For 15 point defects in crystals that contain indium, distance to the site's neighbours, change in volume per atom and maximum gap near the Fermi level were calculated with HSE06 in VASP, and the table gives the results.

\begin{tabular}{lrrrrr}
\hline
crystal & crystal structure & defect & mean distance to neighbours (Å) & change in volume (\%) & max. gap near the Fermi level (eV) \\
\hline
InCuSe2 & I-42d & Pd-doped, cell of 32 atoms & 2.480 & -2.2 & 0.36 \\
In2Ge2O7 & C2/m & 25\% Si & 1.637 & -2.1 & 4.08 \\
GaInO3 & P6\_3/mmc & 25\% Al & 1.890 & -1.6 & 3.32 \\
TaInO4 & P2/c & Zn-doped, cell of 24 atoms & 2.129 & -1.3 & 4.80 \\
InAs & wurtzite & Zn-doped, cell of 48 atoms & 2.496 & -0.9 & 0.49 \\
InAgSe2 & I-42d & Hg-doped, cell of 40 atoms & 2.659 & -0.2 & 0.87 \\
In2O3 & R-3c & 25\% Au & 2.210 & 0.6 & 1.59 \\
InCuTe2 & I-42d & 12.5\% Bi & 2.769 & 0.6 & 0.35 \\
AlInAs2 & P3m1 & Mg-doped, cell of 36 atoms & 2.599 & 0.7 & 1.31 \\
InAgO2 & R-3m & Hg-doped, cell of 28 atoms & 2.347 & 1.2 & 1.21 \\
InSb & zinc blende & Y-doped, cell of 32 atoms & 2.974 & 1.2 & 0.67 \\
InGaZnO4 & R3m & Sb-doped, cell of 28 atoms & 2.274 & 1.8 & 1.65 \\
Sc2GaIn2N5 & R3m & 20\% C & 2.343 & 2.5 & 0.35 \\
InCuO2 & R-3m & 12.5\% S & 2.129 & 3.9 & 1.75 \\
Ga2In3P5 & I-4m2 & 10\% Te & 2.778 & 4.4 & 1.28 \\
\hline
\end{tabular}

Maximum gap near the Fermi level and distance to the site's neighbours tend to move in opposite directions in this table. The tendency fails for Ga2In3P5 with 10% Te and Sc2GaIn2N5 with 20% C: maximum gap near the Fermi level 1.28 eV against 0.35 eV, distance to the site's neighbours 2.778 Å against 2.343 Å. The crystal with the larger maximum gap near the Fermi level, Ga2In3P5 with 10% Te, has the larger distance to the site's neighbours. The distance to the site's neighbours is largest for Y-doped InSb and smallest for In2Ge2O7 with 25% Si.